## Films that contain lithium: work function and mean nearest-neighbour distance

The table lists the work function and mean nearest-neighbour distance of 12 films that contain lithium, calculated with PBE in SIESTA.

| crystal | crystal structure | film | work function (eV) | mean nearest-neighbour distance (Å) |
|---|---|---|---|---|
| Li2AlAg(110) | F-43m | 8.8 Å | 3.617 | 2.670 |
| LiO2(001) | Pnnm | 6.6 Å | 4.667 | 1.576 |
| Li10Cd5Ag3Au2(100) | – | 11 Å, Au at the surface | 3.452 | 2.744 |
| Li2Ag5(100) | C2/m | 9.6 Å | 3.443 | 2.754 |
| LiGaCuPTe(110) | – | 10 Å, Cu at the surface | 4.900 | 2.497 |
| Li7Sn2(110) | Cmmm | 11.9 Å | 3.367 | 2.715 |
| Li2CdAg(100) | – | 11 Å, Ag at the surface | 3.446 | 2.771 |
| Li2Mg15Ag3(0001) | – | 12 Å, Li at the surface | 3.390 | 3.026 |
| Li8Ag2O5(111) | – | 13 Å, Ag at the surface | 4.230 | 2.027 |
| LiAuSn(10-10) | P6_3/mmc | 4.1 Å | 3.951 | 2.830 |
| LiCu3(100) | I4/mmm | 7.3 Å | 3.615 | 2.505 |
| LiNiSO(11-20) | R3m | 9.1 Å | 4.471 | 1.999 |

The largest work function in the table is that of LiGaCuPTe(110), 4.900 eV, and the smallest is that of Li7Sn2(110), 3.367 eV. The mean nearest-neighbour distance and the work function tend to change in opposite directions: crystals with a larger mean nearest-neighbour distance mostly have a smaller work function.

One exception is LiAuSn(10-10). Its mean nearest-neighbour distance is larger than that of Li7Sn2(110) (2.830 Å against 2.715 Å), but its work function, 3.951 eV, is larger than that of Li7Sn2(110), 3.367 eV. The mean nearest-neighbour distance of LiGaCuPTe(110) is 2.497 Å and that of LiCu3(100) is 2.505 Å, almost equal. Their work functions differ clearly, 4.900 eV against 3.615 eV.